# Crystals that contain iron compared by maximum zone-centre phonon frequency without LO shift and Poisson's ratio

We calculate the maximum zone-centre phonon frequency without LO shift and Poisson's ratio of 12 crystals that contain iron with SevenNet-0 in SevenNet and collect the values in the table below.

```
crystal              max. phonon at Γ, no LO shift (cm⁻¹)  Poisson's ratio
Fe2Co3Cu2Pt7 (P4mm)                                   244           0.3611
Fe2Ru (Fmmm)                                          347           0.3958
Fe2NiPt (Pmmm)                                        256           0.2973
BeFeCoSi (F-43m)                                      440           0.3678
MnFe2Pt (P3m1)                                        274           0.3443
Al2Fe5 (R-3m)                                         373           0.3337
FeCo3Ni3 (R3m)                                        311           0.1510
Fe3Co2Pd (P-3m1)                                      275           0.3382
BaFe2AsP (I4mm)                                       342           0.2904
Fe3Co4Pd4Pt (Pmm2)                                    210           0.3394
MnFe2Ni2Pt3 (Pmm2)                                    199           0.3413
MnFe2Ni2Pt3 (Cmmm)                                    219           0.2480
```

The Poisson's ratio ranges from 0.1510 for FeCo3Ni3 to 0.3958 for Fe2Ru. Across these crystals, the maximum zone-centre phonon frequency without LO shift does not follow the Poisson's ratio in any clear way. We split the table: the 4 crystals that contain nickel average 0.2594 in Poisson's ratio, the others 0.3463.